### Crystals that contain caesium and their computed maximum atomic spin moment and band gap on the k-point mesh

I calculated the maximum atomic spin moment and band gap on the k-point mesh of 9 crystals that contain caesium with PBE+U, using VASP, and put the results in the table below. A gap below 0.1 eV counts as zero.

| crystal | max. spin moment of an atom (μB) | gap on the k-point mesh (eV) |
|---|---|---|
| CsBa2Co2F9 (R3m) | 2.8 | 3.5 |
| Cs2LiFe3F12 (C2/m) | 4.4 | 3.2 |
| Cs2FeCoF6 (P-3m1) | 3.8 | 2.7 |
| CsRbVF7 (Pmmn) | 0.0 | 2.4 |
| Cs2Zn2CoO4 (C2/c) | 2.6 | 1.8 |
| Cs2TlCoF6 (C2/m) | 3.2 | 1.1 |
| Cs4Rb2Mn2O7 (P2_1/c) | 3.1 | 0.0 |
| CsMn3MoO9 (P-6c2) | 3.5 | 0.0 |
| Cs2Mn3CuF12 (R-3m) | 4.2 | 0.0 |

The maximum atomic spin moment ranges from 0.0 μB for CsRbVF7 up to 4.4 μB for Cs2LiFe3F12. I can't see any clear relation between the band gap on the k-point mesh and the maximum atomic spin moment in this table.